Here we report the c-axis thermal expansion coefficient at 300 K, basal-plane product of resistivity and mean free path and Grüneisen parameter for 9 crystals of three elements, all calculated with PBEsol using VASP 6.6.1.

```
crystal          c-axis thermal expansion coefficient at 300 K (×10⁻⁶/K)  basal-plane product of resistivity and mean free path (×10⁻¹⁶ Ω m²)  Grüneisen parameter at 300 K
Hf2TaC3 (P-3m1)                                                     5.00                                                                13.39                         1.694
Al2SbP (R-3m)                                                      18.22                                                                 9.74                         1.743
TiTaC2 (R-3m)                                                       5.76                                                                 9.53                         1.683
ZrHfN2 (R-3m)                                                       5.57                                                                 7.10                         1.764
WMoC2 (P-3m1)                                                       2.67                                                                12.86                         1.825
HfTaC2 (R-3m)                                                       5.30                                                                10.36                         1.727
HfNbC2 (P4/mmm)                                                     5.36                                                                10.56                         1.796
TaVN2 (P-6m2)                                                       3.78                                                                21.56                         1.542
TaNbC2 (R-3m)                                                       5.19                                                                 7.40                         1.900
```

The data show a tendency for the basal-plane product of resistivity and mean free path to fall as the c-axis thermal expansion coefficient at 300 K rises, so crystals with a larger c-axis thermal expansion coefficient at 300 K mostly show a smaller basal-plane product of resistivity and mean free path. Compare Al2SbP with ZrHfN2: Al2SbP has a larger c-axis thermal expansion coefficient at 300 K (18.22 ×10⁻⁶/K against 5.57 ×10⁻⁶/K), and still its basal-plane product of resistivity and mean free path is larger (9.74 ×10⁻¹⁶ Ω m² against 7.10 ×10⁻¹⁶ Ω m²). Averaged over the 6 crystals that contain carbon, the c-axis thermal expansion coefficient at 300 K comes to 4.88 ×10⁻⁶/K. The other crystals give a mean of 9.19 ×10⁻⁶/K.